Computed values of electron–phonon coupling constant and elastic constant C12 for crystals of two elements

The table lists the electron–phonon coupling constant and elastic constant C12 of 9 crystals of two elements, as calculated with PBEsol in the unnamed code.

```
crystal	electron–phonon coupling λ	C12 (GPa)
MgSc (CsCl type)	0.334	44.20
Hf2C (CdI2 type)	0.288	53.16
NbGe2 (P6_222)	0.699	75.06
Al6Ru (R-3)	0.290	96.44
Ag3Au (Cu3Au type)	0.137	120.05
V3Mo5 (Im-3m)	0.264	158.60
Ta2Nb3 (R-3m)	0.954	158.72
IrMo7 (Pm-3)	0.747	166.27
TaMo7 (P4/mmm)	0.308	216.77
```

Of all crystals listed, TaMo7 has the highest elastic constant C12 (216.77 GPa), while MgSc has the lowest (44.20 GPa). Within this table, the electron–phonon coupling constant and the elastic constant C12 appear to be unrelated. Among the crystals listed, 3 contain molybdenum. Their mean elastic constant C12 is 180.55 GPa, compared with 91.27 GPa for the rest.